### Maximum shift of a host atom and maximum gap near the Fermi level of sulfur vacancies

For 14 sulfur vacancies, I calculated maximum shift of a host atom and maximum gap near the Fermi level with rev-vdW-DF2 in VASP 6.6.1, and the table collects them.

| crystal | crystal structure | defect | max. shift of a host atom (Å) | max. gap near the Fermi level (eV) |
|---|---|---|---|---|
| MoS2 | P6_3/mmc | S vacancy, cell of 23 atoms | 0.0 | 0.255 |
| PtSnS4 | P-3m1 | S vacancy (next to 3 Pt), cell of 23 atoms | 0.0 | 0.391 |
| TaReMo2S8 | Pmm2 | S vacancy (site 2 of 4), cell of 23 atoms | 0.0 | 0.464 |
| WMoS4 | P-6m2 | S vacancy (next to 3 W), −1% biaxial strain in the (0001) plane, cell of 23 atoms | 0.1 | 0.629 |
| W2SeS3 | P3m1 | S vacancy (site 2 of 3), cell of 23 atoms | 0.1 | 0.597 |
| W3Se2S4 | Cm | S vacancy (site 3 of 4), cell of 26 atoms | 0.1 | 0.626 |
| WMoSe3S | P3m1 | S vacancy (next to 3 Mo), cell of 35 atoms | 0.1 | 0.282 |
| Ga2SeS | R3m | S vacancy, cell of 27 atoms | 0.2 | 0.624 |
| SbSI | Pnma | S vacancy, cell of 23 atoms | 0.5 | 1.368 |
| Sb4Se3S3 | Pm | S vacancy (site 2 of 6), cell of 39 atoms | 0.5 | 0.801 |
| ZrSnSeS3 | P3m1 | S vacancy (site 2 of 3), cell of 23 atoms | 0.7 | 0.460 |
| Sr2Pb2SO3 | Fmm2 | S vacancy, cell of 31 atoms | 0.7 | 0.353 |
| PtSnSe2S2 | Pm | S vacancy (next to 1 Pt and 2 Sn), cell of 23 atoms | 0.7 | 0.499 |
| SnSeS | P3m1 | S vacancy, cell of 26 atoms | 0.8 | 0.303 |

The S vacancy in SbSI has the largest maximum gap near the Fermi level here (1.368 eV), and the S vacancy in MoS2 the smallest (0.255 eV). Comparing maximum shift of a host atom with maximum gap near the Fermi level across the table, I don't see a clear pattern.